Properties of crystals of two elements: densities

In the following table, 15 crystals of two elements are compared by their densities, as calculated with r2SCAN0 in the unnamed code. The mean atomic mass is not a calculated result but follows directly from the chemical formula.

```
crystal,mean atomic mass (u),density (g/cm³)
NaCl (rock salt),29.2,2.2
NiO (rock salt),37.3,6.8
ZrS2 (CdI2 type),51.8,3.8
SrCl2 (fluorite),52.8,3.1
MoS2 (R3m),53.4,5.0
KBr (rock salt),59.5,2.7
CaSe (rock salt),59.5,3.8
CdS (wurtzite),72.2,4.8
NaI (CsCl type),74.9,3.8
KI (zinc blende),83.0,2.2
KI (rock salt),83.0,3.1
ZrSe2 (CdI2 type),83.1,5.4
BaS (zinc blende),84.7,3.2
CsBr (CsCl type),106.4,4.4
CsI (CsCl type),129.9,4.4
```

A similar mean atomic mass, 83.0 u for KI (zinc blende) and 83.1 u for ZrSe2, does not imply a similar density here, since the values are 2.2 g/cm³ and 5.4 g/cm³. No clear relation between the mean atomic mass and the density is apparent in this table. A mean density of 2.7 g/cm³ is found for the 3 crystals that contain potassium, against 4.2 g/cm³ for all others in the table.